**Table of band gap and density for crystals of space group I-42m that contain silicon**

For 14 crystals of space group I-42m that contain silicon, the band gap and density were calculated with PBEsol using the unnamed code and are given below.

```
crystal,band gap (eV),density (g/cm³)
PtIr4RuSi6,0.0,11.005
Pd4PtRuSi6,0.0,7.895
Au2HgSiSe4,0.0,7.809
Au2HgSiTe4,0.0,7.777
CdAg2SiTe4,0.2,5.894
CdAg2SiSe4,0.3,5.590
ZnGa2SiN4,2.5,5.566
ZnGa2SiAs4,0.8,5.033
MgAg2SiSe4,0.7,4.934
CdAg2SiS4,0.9,4.667
Li2CdSiTe4,1.3,4.659
CdCu2SiS4,1.0,4.407
ZnAl2SiAs4,1.2,4.205
CaLi2SiO4,5.4,2.983
```

Crystals with a larger band gap mostly have a lower density. ZnGa2SiN4 and CdAg2SiS4 run against this tendency. The band gap is 2.5 eV for ZnGa2SiN4 and 0.9 eV for CdAg2SiS4, but the density of ZnGa2SiN4, 5.566 g/cm³, is higher than that of CdAg2SiS4, 4.667 g/cm³. Along CdAg2SiS4 4.667 g/cm³, CdAg2SiSe4 5.590 g/cm³, CdAg2SiTe4 5.894 g/cm³, where a single element moves down its group, the density grows at each step. PtIr4RuSi6 shows the highest density in the table, 11.005 g/cm³, while CaLi2SiO4 shows the lowest, 2.983 g/cm³.

Some of these crystals exist only on paper, and calculations of this kind do not show which of them can be made.